Crystals of the CsCl type compared by formation energy, mean nearest-neighbour distance and Fermi velocity

Here are 8 crystals of the CsCl type with their formation energy, mean nearest-neighbour distance and Fermi velocity, all calculated with revTPSS in VASP 6.6.1.

```
crystal  formation energy (eV/atom)  mean nearest-neighbour distance (Å)  mean Fermi velocity (×10⁵ m/s)
TiOs                         −0.715                                 2.65                             7.7
ZrRh                         −0.733                                 2.83                             5.6
InRh                         −0.470                                 2.77                             4.1
TiCo                         −0.413                                 2.56                             3.9
PtIr                          0.410                                 2.68                             3.7
FePt                         −0.048                                 2.61                             3.4
AlCo                         −0.609                                 2.44                             2.9
FeNi                          0.090                                 2.43                             2.7
```

- On the whole, the Fermi velocity rises with the mean nearest-neighbour distance: where the mean nearest-neighbour distance is larger, the Fermi velocity tends to be higher too.
- Against this tendency, InRh has a larger mean nearest-neighbour distance than TiOs (2.77 Å against 2.65 Å) and yet a lower Fermi velocity (4.1 ×10⁵ m/s against 7.7 ×10⁵ m/s).
- The mean nearest-neighbour distance is largest for ZrRh, at 2.83 Å, and smallest for FeNi, at 2.43 Å.